## Band gap and effective electron mass of crystals that contain lead

Here are 7 crystals that contain lead. The columns show band gap and effective electron mass. These are calculated values. The method is revTPSS, and the program is VASP 6.6.1. A separate method was used for the structures. They were relaxed with PBEsol first. These calculations do not show whether every crystal here can be made. Some exist only on paper.

| crystal | structure | band gap (eV) | electron mass (mₑ) |
|---|---|---|---|
| CuPb2BrO2 | R-3m | 1.656 | 0.6 |
| NbPb2BiO6 | Pmm2 | 1.442 | 0.6 |
| HfPbO3 | cubic perovskite | 2.432 | 0.3 |
| MgPb2SeS2 | P3m1 | 0.968 | 0.5 |
| Sr2HfPbO6 | I4/m | 2.652 | 0.4 |
| PbZrO3 | cubic perovskite | 2.397 | 0.3 |
| Ca3PbO4 | C2/m | 2.539 | 1.5 |

Among these crystals, Sr2HfPbO6 has the largest band gap. MgPb2SeS2 has the smallest one. Compare the band gap with the effective electron mass. No clear pattern appears.